### Crystals that contain magnesium: formation energy and mean nearest-neighbour distance

The table below lists formation energy and mean nearest-neighbour distance for 7 crystals that contain magnesium. All values were calculated with rSCAN in VASP.

```json
[
  {"crystal": "Mg2SiGeO6", "structure": "C2/m", "formation energy (eV/atom)": -2.57, "mean nearest-neighbour distance (Å)": 1.87},
  {"crystal": "MgAg2C2O6", "structure": "R-3", "formation energy (eV/atom)": -1.49, "mean nearest-neighbour distance (Å)": 1.56},
  {"crystal": "Mg4PbBi2P2", "structure": "P4/mmm", "formation energy (eV/atom)": -0.26, "mean nearest-neighbour distance (Å)": 2.70},
  {"crystal": "Mg2C3", "structure": "C2/m", "formation energy (eV/atom)": 0.04, "mean nearest-neighbour distance (Å)": 1.68},
  {"crystal": "Mg2InTl", "structure": "F-43m", "formation energy (eV/atom)": 0.05, "mean nearest-neighbour distance (Å)": 3.19},
  {"crystal": "Mg2GaTl", "structure": "F-43m", "formation energy (eV/atom)": 0.10, "mean nearest-neighbour distance (Å)": 3.09},
  {"crystal": "Mg2AlTl", "structure": "F-43m", "formation energy (eV/atom)": 0.16, "mean nearest-neighbour distance (Å)": 3.08}
]
```

- Crystals with a higher formation energy mostly have a larger mean nearest-neighbour distance as well. It is a tendency, not a strict rule.
- Against this, Mg2AlTl has a higher formation energy than Mg2InTl (0.16 eV/atom against 0.05 eV/atom). Its mean nearest-neighbour distance, 3.08 Å, is smaller than that of Mg2InTl, 3.19 Å.
- The highest formation energy belongs to Mg2AlTl, with 0.16 eV/atom. The lowest belongs to Mg2SiGeO6, with −2.57 eV/atom.
- Moving one element down its group, we get Mg2AlTl 0.16 eV/atom, Mg2GaTl 0.10 eV/atom, Mg2InTl 0.05 eV/atom. The formation energy is lower at each step.
- Averaged over the 3 crystals that contain thallium, the formation energy is 0.10 eV/atom. For the rest it is −1.07 eV/atom.